**Table of minimum optical phonon frequency and band gap: crystals of space group R-3m**

The minimum optical phonon frequency and band gap of 6 crystals of space group R-3m were computed in CP2K at the PBE+D4 level and are listed here.

```
crystal	min. optical phonon at Γ (cm⁻¹)	band gap (eV)
As	165.1	0.000
Li4SeS	112.8	3.314
KBiO2	41.2	0.899
As2Te2Se	58.0	0.283
InAgO2	74.3	0.170
KBiS2	77.8	1.481
```

Sorting by the band gap leaves the minimum optical phonon frequency without a clear pattern. The band gap ranges from 0.000 eV for As to 3.314 eV for Li4SeS.